For 12 films with (100) faces, the ionisation energy and minimum direct gap were calculated with PBE0@PBE, using GPAW 26.7.0. The table collects the results. Before these calculations, all structures were relaxed with a different method, PBE.

| crystal | crystal structure | film | ionisation energy (eV) | minimum direct gap (eV) |
|---|---|---|---|---|
| Ga2O3(100) | C2/m | 12.1 Å | 8.788 | 4.4 |
| BaBrCl(100) | P4/nmm | 9.9 Å | 8.023 | 6.7 |
| AlGa2P3(100) | Cmc2_1 | 17.5 Å | 6.211 | 3.1 |
| Cs2Se3(100) | Cmc2_1 | 8.1 Å | 5.371 | 2.7 |
| SiO2(100) | P2_1 | 13.1 Å | 8.291 | 4.2 |
| AlNO4(100) | I-4 | 6.9 Å | 8.738 | 5.1 |
| Ge4Se5S3(100) | C2 | 15.3 Å | 6.761 | 3.0 |
| SiGe5(100) | I-4m2 | 4.0 Å, H-capped | 5.718 | 3.3 |
| GeSnO4(100) | P-42_1m | 4.7 Å | 9.670 | 4.6 |
| MgZnF4(100) | Cmmm | 16.8 Å | 11.173 | 7.5 |
| Al3Ga2As5(100) | Imm2 | 4.1 Å | 6.264 | 3.2 |
| SiGe(100) | C2/m | 11.9 Å, H-capped | 5.134 | 2.2 |

The ionisation energy ranges from 5.134 eV for SiGe(100) to 11.173 eV for MgZnF4(100). In general, the ionisation energy is higher where the minimum direct gap is larger, though not in every case. Compare BaBrCl(100) with Ga2O3(100): a larger minimum direct gap for BaBrCl(100) (6.7 eV against 4.4 eV) comes with a lower ionisation energy (8.023 eV against 8.788 eV). Among the 4 crystals that contain oxygen, the mean ionisation energy is 8.872 eV. The other crystals give a mean of 6.832 eV.